# Computed density, mean nearest-neighbour distance and band gap across crystals of space group Amm2 that contain nitrogen

We report the density, mean nearest-neighbour distance and band gap of 9 crystals of space group Amm2 that contain nitrogen, calculated at the PBE+D3(BJ) level with VASP 6.6.1. No calculation enters the mean atomic mass, which is fixed by the formula. Measured band gaps are usually larger than those obtained with PBE+D3(BJ).

```
crystal    density (g/cm³)  mean atomic mass (u)  mean nearest-neighbour distance (Å)  band gap (eV)
YAl2BN4              3.191                  26.2                               1.7525            0.0
Al2PN                2.889                  24.7                               1.9611            0.0
InB5P2N4             3.191                  23.9                               1.5878            0.0
Al2InB3N6            3.797                  23.8                               1.6025            1.6
GaB5PN5              2.935                  18.7                               1.5042            0.5
B3PN2                2.291                  15.2                               1.5641            0.6
AlB2N3               2.305                  15.1                               1.5462            2.3
ScB7N8               2.518                  14.5                               1.4791            1.5
AlB7N8               2.327                  13.4                               1.4642            2.2
```

On average, band gap is 0.3 eV for the 4 crystals that contain phosphorus and 1.5 eV for the rest. A larger band gap mostly goes with a lower mean atomic mass, though not in every case. For Al2InB3N6 and B3PN2, the trend is reversed: 1.6 eV against 0.6 eV in band gap, but 23.8 u against 15.2 u in mean atomic mass, so the mean atomic mass of Al2InB3N6 is higher.